Point defects in crystals that contain silicon and their change in volume per atom and maximum gap near the Fermi level

We calculated the change in volume per atom and maximum gap near the Fermi level of 10 point defects in crystals that contain silicon with LDA, using CP2K, and collected the results in the table.

```
crystal     crystal structure                                             defect  change in volume (%)  max. gap near the Fermi level (eV)
TiSi5C6                  P3m1                                            16.7% N                  −1.3                               0.656
Si7GeSn2                   Cm                                            3.57% B                  −2.3                               0.258
SiGe                     Pmna       25% P, −3% biaxial strain in the (001) plane                  −2.0                               0.389
Si7Ge3                     Cm                          B-doped, cell of 30 atoms                  −3.1                               0.544
Si3Ge4Sn                 Amm2  12.5% Sb, +2.4% biaxial strain in the (001) plane                   1.6                               0.208
SiGe4                    C2/m                                           16.7% As                   1.0                               0.332
Si2GeC                  I-42d                          P-doped, cell of 32 atoms                  −1.1                               0.284
SiH                     P-3m1                         Al-doped, cell of 36 atoms                   1.2                               1.605
SiS2                CdI2 type                         Ga-doped, cell of 27 atoms                   1.0                               1.017
Zn2Si2As3P                 C2                         Sn-doped, cell of 48 atoms                   1.3                               1.079
```

The largest maximum gap near the Fermi level in the table belongs to Al-doped SiH (1.605 eV), the smallest to Si3Ge4Sn with 12.5% Sb (0.208 eV). The change in volume per atom does not follow the maximum gap near the Fermi level in any clear way here. Mean maximum gap near the Fermi level: 0.336 eV for the 6 crystals that contain germanium, 1.089 eV for all others.